## Density of states near the Fermi level, change in volume per atom and maximum atomic spin moment for point defects in crystals that contain iron

Calculated values (PBEsol, the unnamed code) of the density of states near the Fermi level, change in volume per atom and maximum atomic spin moment are tabulated for 10 point defects in crystals that contain iron.

| crystal | crystal structure | defect | DOS within 0.4 eV of the Fermi level (states/eV per atom) | change in volume (%) | max. spin moment of an atom (μB) |
|---|---|---|---|---|---|
| MnAl2FeRh4 | P4/mmm | Co-doped, cell of 32 atoms | 0.61 | -0.528 | 3.6 |
| MnFeNi3Pd3 | Pmmm | 16.7% Li | 0.70 | -1.541 | 3.6 |
| FePd3 | Cu3Au type | 12.5% Ni | 1.06 | -0.402 | 3.3 |
| FeCo2Ge | Heusler | Sb-doped, cell of 32 atoms | 1.16 | 1.749 | 2.8 |
| Fe7Co4Ni3 | P4/mmm | 14.3% Zn | 0.94 | 0.790 | 2.8 |
| Fe2CoGe | F-43m | Si-doped, cell of 32 atoms | 0.63 | -0.650 | 2.7 |
| Cr2FeS4 | spinel | Co-doped, cell of 28 atoms | 0.57 | -1.692 | 2.6 |
| FeNi | Fmmm | 6.25% Cu | 0.97 | 0.236 | 2.6 |
| FeCo5 | P-6m2 | 5% Ni | 1.15 | -0.017 | 2.2 |
| ZrFe4P2 | P4_2/mnm | As-doped, cell of 28 atoms | 1.03 | 2.026 | 1.1 |

The density of states near the Fermi level ranges from 0.57 states/eV per atom for Co-doped Cr2FeS4 to 1.16 states/eV per atom for Sb-doped FeCo2Ge. A tendency is seen for the density of states near the Fermi level to be higher in crystals whose change in volume per atom is larger.

Fe7Co4Ni3 with 14.3% Zn and FePd3 with 12.5% Ni run against this. Fe7Co4Ni3 with 14.3% Zn has the larger change in volume per atom (0.790 % against -0.402 %), but its density of states near the Fermi level, 0.94 states/eV per atom, is lower than the 1.06 states/eV per atom of FePd3 with 12.5% Ni. The tendency is also not followed by Co-doped MnAl2FeRh4 when compared with MnFeNi3Pd3 with 16.7% Li. Although a larger change in volume per atom is recorded for Co-doped MnAl2FeRh4 (-0.528 %, against -1.541 % for MnFeNi3Pd3 with 16.7% Li), its density of states near the Fermi level of 0.61 states/eV per atom is lower than that of MnFeNi3Pd3 with 16.7% Li, which is 0.70 states/eV per atom.